### Mean nearest-neighbour distance and density across crystals of space group C2/m

For 6 crystals of space group C2/m we calculated the mean nearest-neighbour distance and density with rVV10 in Quantum ESPRESSO 7.5, and the results are gathered in the table below. Unlike the other columns, the mean atomic mass comes straight from the formula rather than from the calculations.

| crystal | mean nearest-neighbour distance (Å) | density (g/cm³) | mean atomic mass (u) |
|---|---|---|---|
| SiP | 2.298 | 2.3 | 29.5 |
| GeP | 2.394 | 3.9 | 51.8 |
| Nb2O5 | 1.879 | 4.4 | 38.0 |
| Hg3Sb2S2Cl8 | 2.563 | 4.9 | 79.5 |
| Hg3Bi2S2Cl8 | 2.635 | 5.5 | 91.2 |
| PbP | 2.540 | 7.1 | 119.1 |

Hg3Bi2S2Cl8 shows the largest mean nearest-neighbour distance in this set, 2.635 Å, and Nb2O5 the smallest, 1.879 Å. Crystals with a higher mean atomic mass mostly have a larger mean nearest-neighbour distance as well, although the trend is not strict. One exception to this is Nb2O5, which has a higher mean atomic mass than SiP (38.0 u against 29.5 u), yet its mean nearest-neighbour distance of 1.879 Å is smaller than the 2.298 Å of SiP.